Results for niobium-doped crystals: distance to the site's neighbours, maximum gap near the Fermi level and substitution energy

We calculate distance to the site's neighbours, maximum gap near the Fermi level and substitution energy for 8 niobium-doped crystals with r2SCAN+rVV10, using the unnamed plane-wave code, and list them below.

| crystal | crystal structure | defect | mean distance to neighbours (Å) | max. gap near the Fermi level (eV) | substitution energy (eV) |
|---|---|---|---|---|---|
| ZnGeAs2 | I-42d | Nb-doped, cell of 40 atoms | 2.50 | 0.60 | 0.80 |
| WS2 | P6_3/mmc | Nb-doped, cell of 24 atoms | 2.44 | 0.68 | -0.87 |
| Y2O3 | C2/m | Nb-doped, cell of 30 atoms | 2.30 | 3.12 | 4.59 |
| MnSnO3 | R-3 | Nb-doped, cell of 40 atoms | 2.06 | 0.95 | -2.10 |
| SiC | P6_3mc | Nb-doped, cell of 32 atoms | 2.05 | 2.03 | 3.44 |
| CaMo2PbO8 | I-4 | Nb-doped, cell of 24 atoms | 1.87 | 2.17 | -0.48 |
| LaVO4 | P2_1/c | Nb-doped, cell of 24 atoms | 1.85 | 3.90 | -0.15 |
| Sr3V2O8 | R-3m | Nb-doped, cell of 26 atoms | 1.83 | 4.11 | 0.18 |

The distance to the site's neighbours is largest for Nb-doped ZnGeAs2, at 2.50 Å, and smallest for Nb-doped Sr3V2O8, at 1.83 Å. As a rule, where the distance to the site's neighbours is larger, the maximum gap near the Fermi level is smaller. Not every pair follows the rule. The distance to the site's neighbours of Nb-doped Y2O3 is larger than that of Nb-doped SiC, 2.30 Å against 2.05 Å, yet its maximum gap near the Fermi level, 3.12 eV, is larger than that of Nb-doped SiC, 2.03 eV.

All defects here carry no charge, and their energies assume exchange of atoms with the pure elements.